Computed lattice parameter a, formation energy and density for a set of crystals of space group P3m1 that contain carbon

Listed here are 9 crystals of space group P3m1 that contain carbon together with their lattice parameter a, formation energy and density, as calculated in GPAW at the WC level.

| crystal | a (Å) | formation energy (eV/atom) | density (g/cm³) |
|---|---|---|---|
| HfTi4NbC6 | 3.1061 | -0.87 | 7.0 |
| TaNbC | 3.1067 | -0.61 | 11.5 |
| HfNbW4C6 | 3.1222 | -0.16 | 13.9 |
| HfTaC | 3.1623 | -0.63 | 14.0 |
| HfTa4NbC6 | 3.1648 | -0.74 | 13.2 |
| ZrTaC | 3.1756 | -0.61 | 10.5 |
| InSiCN | 3.2500 | -0.09 | 5.6 |
| AlWC2 | 3.2941 | 0.33 | 7.8 |
| GeSn2C | 3.8712 | 0.63 | 6.2 |

Crystals with a larger lattice parameter a generally have a higher formation energy as well, though not without exception. The tendency does not hold for HfTa4NbC6 and TaNbC. Although HfTa4NbC6 has a larger lattice parameter a (3.1648 Å, against 3.1067 Å for TaNbC), its formation energy of -0.74 eV/atom is lower than the -0.61 eV/atom of TaNbC. The formation energy is highest for GeSn2C, at 0.63 eV/atom, and lowest for HfTi4NbC6, at -0.87 eV/atom. Calculations of this kind do not show whether all of these crystals can be made, and some exist only on paper.